For 17 crystals that contain aluminium, density and maximum zone-centre phonon frequency without LO shift were calculated with SevenNet-l3i5, using SevenNet. The table gives the results. The mean atomic mass is not a calculated result. It follows from the formula.

```json
[
  {"crystal": "AlCuPt2 (I-4m2)", "mean atomic mass (u)": 120, "density (g/cm³)": 13.847, "max. phonon at Γ, no LO shift (cm⁻¹)": 229},
  {"crystal": "TiAl2W3C2 (P3m1)", "mean atomic mass (u)": 85, "density (g/cm³)": 10.399, "max. phonon at Γ, no LO shift (cm⁻¹)": 634},
  {"crystal": "Ta2Al3C4 (P6_3/mmc)", "mean atomic mass (u)": 55, "density (g/cm³)": 7.986, "max. phonon at Γ, no LO shift (cm⁻¹)": 858},
  {"crystal": "TaAl5CuW (P4/mmm)", "mean atomic mass (u)": 70, "density (g/cm³)": 7.770, "max. phonon at Γ, no LO shift (cm⁻¹)": 356},
  {"crystal": "Ti2Al5Co2Rh5 (P4mm)", "mean atomic mass (u)": 62, "density (g/cm³)": 7.593, "max. phonon at Γ, no LO shift (cm⁻¹)": 377},
  {"crystal": "AlGaAg2O4 (C2/m)", "mean atomic mass (u)": 47, "density (g/cm³)": 6.925, "max. phonon at Γ, no LO shift (cm⁻¹)": 595},
  {"crystal": "ScAlGaBiO6 (R3)", "mean atomic mass (u)": 45, "density (g/cm³)": 6.631, "max. phonon at Γ, no LO shift (cm⁻¹)": 662},
  {"crystal": "La2YAl3O9 (P-3m1)", "mean atomic mass (u)": 39, "density (g/cm³)": 6.053, "max. phonon at Γ, no LO shift (cm⁻¹)": 762},
  {"crystal": "AlCu (CsCl type)", "mean atomic mass (u)": 45, "density (g/cm³)": 5.645, "max. phonon at Γ, no LO shift (cm⁻¹)": 210},
  {"crystal": "LaYScAlO6 (I-4)", "mean atomic mass (u)": 40, "density (g/cm³)": 5.536, "max. phonon at Γ, no LO shift (cm⁻¹)": 731},
  {"crystal": "AlGa2SbN4 (P-42m)", "mean atomic mass (u)": 43, "density (g/cm³)": 5.481, "max. phonon at Γ, no LO shift (cm⁻¹)": 607},
  {"crystal": "AlGaIn2Sb4 (Pmm2)", "mean atomic mass (u)": 102, "density (g/cm³)": 5.093, "max. phonon at Γ, no LO shift (cm⁻¹)": 263},
  {"crystal": "ScAl2InO6 (P-3m1)", "mean atomic mass (u)": 31, "density (g/cm³)": 4.713, "max. phonon at Γ, no LO shift (cm⁻¹)": 737},
  {"crystal": "BaAlAsO3F2 (P-62c)", "mean atomic mass (u)": 41, "density (g/cm³)": 4.624, "max. phonon at Γ, no LO shift (cm⁻¹)": 669},
  {"crystal": "AlIn2P2N (Imm2)", "mean atomic mass (u)": 55, "density (g/cm³)": 4.604, "max. phonon at Γ, no LO shift (cm⁻¹)": 442},
  {"crystal": "Sc2AlGaO6 (R3)", "mean atomic mass (u)": 28, "density (g/cm³)": 4.402, "max. phonon at Γ, no LO shift (cm⁻¹)": 654},
  {"crystal": "LiAlO2 (P6_3/mmc)", "mean atomic mass (u)": 16, "density (g/cm³)": 2.750, "max. phonon at Γ, no LO shift (cm⁻¹)": 962}
]
```

As a rule, where the mean atomic mass is higher, the density is higher too. Against the trend, AlIn2P2N has a higher mean atomic mass than La2YAl3O9, 55 u against 39 u, and a density that is lower, 4.604 g/cm³ against 6.053 g/cm³. AlIn2P2N is less dense than La2YAl3O9 even though its atoms are heavier. They take up more room: 19.99 Å³ per atom against 10.82 Å³. Density is mean atomic mass over volume per atom, so this accounts for the difference. 13.847 g/cm³ for AlCuPt2 is the highest density listed. The lowest is 2.750 g/cm³, for LiAlO2.